## Computed density of states near the Fermi level and substitution energy of gallium-doped crystals

The table below lists the density of states near the Fermi level and substitution energy of 12 gallium-doped crystals, all calculated with PBEsol in VASP.

\begin{tabular}{lrrrr}
\hline
crystal & crystal structure & defect & DOS within 0.4 eV of the Fermi level (states/eV per atom) & substitution energy (eV) \\
\hline
HfNi2Si2 & I4/mmm & Ga-doped, cell of 25 atoms & 0.55 & 1.0 \\
Al2Pt & antifluorite & Ga-doped, cell of 24 atoms & 0.39 & 0.4 \\
AlRe3 & Cmcm & Ga-doped, cell of 24 atoms & 0.63 & 0.2 \\
TaAl5CuMo & P4/mmm & Ga-doped, cell of 32 atoms & 0.36 & 0.1 \\
Ge & R-3 & Ga-doped, cell of 32 atoms & 0.16 & 0.1 \\
ZnAl4Pd & R-3m & Ga-doped, cell of 24 atoms & 0.31 & -0.1 \\
HfAl3 & I4/mmm & Ga-doped, cell of 32 atoms & 0.27 & -0.1 \\
InPt3 & Cu3Au type & Ga-doped, cell of 32 atoms & 0.65 & -0.2 \\
Pd2Pt2Si3Ge & Pm & Ga-doped, cell of 32 atoms & 0.26 & -0.6 \\
Cu2GeSe2S & Imm2 & Ga-doped, cell of 30 atoms & 0.25 & -0.9 \\
MnNi3 & Cu3Au type & Ga-doped, cell of 32 atoms & 1.02 & -1.0 \\
ZnNi2O4 & I4\_1/a & Ga-doped, cell of 28 atoms & 0.51 & -1.0 \\
\hline
\end{tabular}

The values did not reveal any clear link between the density of states near the Fermi level and the substitution energy. Defects carried no charge in these calculations. Their energies were referenced to the pure elements, which served as the source and sink of the exchanged atoms.